## Calculated lattice parameter a and lattice parameter b of crystals of space group C222

The following table holds calculated values. It gives the lattice parameter a and lattice parameter b for 7 crystals of space group C222. The calculations used rSCAN in VASP 6.6.1.

```
crystal   a (Å)    b (Å)
AuPdSn8   6.504  11.6269
WMo2Si6   4.589   7.9433
Ta2NbAl6  4.972   8.7156
TiSi2O6   5.127   9.4092
HfSi2O6   5.156   9.8081
Ta2NbGe6  4.981   8.6239
Ta2NbSi6  4.793   8.3013
```

The table shows a tendency. The lattice parameter a mostly grows with the lattice parameter b. Ta2NbAl6 and Ta2NbGe6 go against this tendency. The lattice parameter b of Ta2NbAl6 is larger, at 8.7156 Å against 8.6239 Å. Yet its lattice parameter a is smaller, at 4.972 Å against 4.981 Å. Consider the 4 crystals that contain silicon. Their lattice parameter a has a mean of 4.916 Å. The other crystals have a mean lattice parameter a of 5.486 Å.